# Table of band gaps for crystals of space group R3m that contain sulfur

For 10 crystals of space group R3m that contain sulfur, the band gaps were calculated with PBE using GPAW 26.7.0. The values are given below. Structural relaxation was done separately with PBEsol, and the relaxed structures were used as input. The column with the mean atomic mass is derived from the formula, not from the calculated results.

```
crystal     band gap (eV)  mean atomic mass (u)
Tl3AsS3             0.770                   112
Cd4HgSe4S           0.164                   100
Al2CS               0.000                    25
Sn4TeS7             0.312                    69
Co3Ge2SeS           0.000                    62
CdHgSeS             0.000                   106
Ag4Sb4Se7S          0.000                    94
MgZnSeS             1.996                    50
Ag4Bi4Se7S          0.148                   116
NaGaTeS             0.952                    63
```

No consistent tendency linking mean atomic mass to band gap can be made out from these data.